## Crystals of space group Im-3 compared by lattice parameter a and net spin moment per atom

Listed below are 14 crystals of space group Im-3 together with their lattice parameter a and net spin moment per atom, as calculated in VASP 6.6.1 at the PBE+U level.

| crystal | a (Å) | net moment per atom (μB) |
|---|---|---|
| CaMn4Zn3O12 | 7.387 | 0.600 |
| Mn3Ni4SnO12 | 7.377 | 0.836 |
| SrCr3Fe4O12 | 7.545 | 0.500 |
| KMn4Cr3O12 | 7.477 | 1.150 |
| CaMn3Sn4O12 | 7.912 | 0.250 |
| CdNi3Sn4O12 | 7.787 | 0.300 |
| EuOs4Bi12 | 9.844 | 0.401 |
| LaCo4Ni3O12 | 7.327 | 0.550 |
| Mn7CdO12 | 7.497 | 1.350 |
| YAl4Ni3O12 | 7.176 | 0.050 |
| SrMn3Cr4O12 | 7.503 | 1.150 |
| Mn4Fe3AgO12 | 7.456 | 0.050 |
| EuMn4P12 | 7.966 | 0.071 |
| MgNi3Ir4O12 | 7.554 | 0.402 |

Of the crystals listed, EuOs4Bi12 has the largest lattice parameter a (9.844 Å) and YAl4Ni3O12 the smallest (7.176 Å). In this table there is no clear relation between the lattice parameter a and the net spin moment per atom. The lattice parameter a hardly separates Mn7CdO12 (7.497 Å) from MgNi3Ir4O12 (7.554 Å). The net spin moment per atom, by contrast, does: 1.350 μB against 0.402 μB.